**The band gap, mean nearest-neighbour distance and formation energy of crystals that contain barium**

The table below lists the band gap, mean nearest-neighbour distance and formation energy of 18 crystals that contain barium, all calculated with r2SCAN in VASP.

| crystal | band gap (eV) | mean nearest-neighbour distance (Å) | formation energy (eV/atom) |
|---|---|---|---|
| BaRh2Bi2 (I4/mmm) | 0.0 | 2.88 | -0.472 |
| BaPb2 (CdI2 type) | 0.0 | 3.25 | -0.657 |
| Ba4Y2ScAlSe10 (Cm) | 1.9 | 2.77 | -2.121 |
| Ba3CaRu2O9 (P-3m1) | 0.0 | 2.15 | -2.334 |
| BaAlGeF (P4/nmm) | 0.0 | 2.62 | -1.914 |
| BaNaHfBiO6 (F-43m) | 2.0 | 2.23 | -2.484 |
| BaSrCo2O6 (P-6m2) | 0.0 | 2.05 | -2.056 |
| BaCaHf2O6 (I4mm) | 4.3 | 2.16 | -3.678 |
| BaPbPBr (Pmm2) | 0.4 | 2.92 | -0.975 |
| Ba2SrSi6N2O12 (P3) | 5.3 | 1.77 | -2.957 |
| BaZn2AsP (P4mm) | 0.2 | 2.61 | -0.705 |
| BaAu2Sn2 (P4/nmm) | 0.0 | 2.95 | -0.645 |
| BaSr2Sn3O9 (P-3m1) | 1.9 | 2.20 | -2.486 |
| BaCaCu4O4 (I-4m2) | 1.9 | 1.96 | -1.514 |
| BaSrHf2O6 (Cmmm) | 4.2 | 2.22 | -3.736 |
| BaMgAsF (P4/nmm) | 2.0 | 2.66 | -2.337 |
| BaMnO3 (P6_3/mmc) | 1.2 | 2.10 | -2.624 |
| BaCaHf2O6 (Amm2) | 4.4 | 2.15 | -3.687 |

In most cases, a crystal with a larger band gap has a lower formation energy. An exception to the tendency is found in BaPbPBr and Ba3CaRu2O9, where the band gap is larger for BaPbPBr (0.4 eV versus 0.0 eV) while the formation energy of BaPbPBr is higher (-0.975 eV/atom versus -2.334 eV/atom). In the comparison of BaZn2AsP with BaSrCo2O6, the tendency is broken once more. Here BaZn2AsP has the larger band gap of the two, at 0.2 eV against 0.0 eV, whereas its formation energy of -0.705 eV/atom is higher than the -2.056 eV/atom of BaSrCo2O6. A mean formation energy of -3.396 eV/atom is found for the 4 crystals that contain hafnium, compared with -1.700 eV/atom for the others. At one end of the range lies BaRh2Bi2, with a formation energy of -0.472 eV/atom. At the other lies BaSrHf2O6, with -3.736 eV/atom.

Whether all of these crystals can actually be made is not shown by calculations of this kind, and some of them exist only on paper.